# Maximum atomic spin moments for crystals that contain niobium

Here are maximum atomic spin moments for 6 crystals that contain niobium. The calculations used RPBE and were carried out in Quantum ESPRESSO. The input structures had been relaxed with PBEsol. The mean atomic mass is not a result of the calculations. It follows from the formula.

```
crystal,structure,max. spin moment of an atom (μB),mean atomic mass (u)
TiNbO4,I-4m2,0.343,34.13
NbVC2,P-6m2,0.396,41.97
Sr2NbRuO6,I4/m,0.592,46.52
Sr2NbRuO6,P4/mbm,0.686,46.52
Nb3VSe6,P6_322,1.732,80.35
Nb3NiSe6,P6_322,0.647,81.12
```

The maximum atomic spin moments mostly follow the mean atomic masses. A crystal with a higher mean atomic mass usually has a larger maximum atomic spin moment. Nb3NiSe6 and Sr2NbRuO6 (P4/mbm) run against this tendency. The mean atomic mass of Nb3NiSe6 is higher, at 81.12 u against 46.52 u. Yet its maximum atomic spin moment is smaller, at 0.647 μB against 0.686 μB. Compare Nb3VSe6 with Nb3NiSe6. Their mean atomic masses nearly match, at 80.35 u and 81.12 u. Their maximum atomic spin moments do not, at 1.732 μB and 0.647 μB.